## Comparing volume per atom and density among elemental crystals

For 16 elemental crystals, the volume per atom and density were computed with LDA. The program used was the unnamed code. The table summarises the results.

```
crystal	volume per atom (Å³)	density (g/cm³)
Ti (P6_3/mmc)	16.2	4.91
B (Pm-3n)	5.9	3.02
Os (diamond)	20.5	15.42
Ge (Cmmm)	18.0	6.69
Zr (P6/mmm)	21.6	7.02
Ag (Pm-3m)	18.5	9.66
W (diamond)	23.3	13.10
Au (hcp)	16.6	19.73
Ni (P6_3/mmc)	10.0	9.71
Ga (Cmcm)	17.3	6.68
Cd (P6/mmm)	20.5	9.09
Mo (bcc)	15.1	10.58
Sb (fcc)	25.7	7.87
Rh (bcc)	13.6	12.57
Na (Pm-3n)	33.6	1.14
Hg (hcp)	22.1	15.06
```

In this table, density and volume per atom show no clear relation to each other. Let us recall how density is obtained. We take the mean atomic mass, in u, and divide it by the volume per atom, in Å³. Multiplying by 1.6605 then gives the density in g/cm³. Among these crystals, the volume per atom is largest for Na and smallest for B, with values of 33.6 Å³ and 5.9 Å³ respectively.

With LDA, calculated volumes are usually a little smaller than measured ones, which makes the densities slightly too high.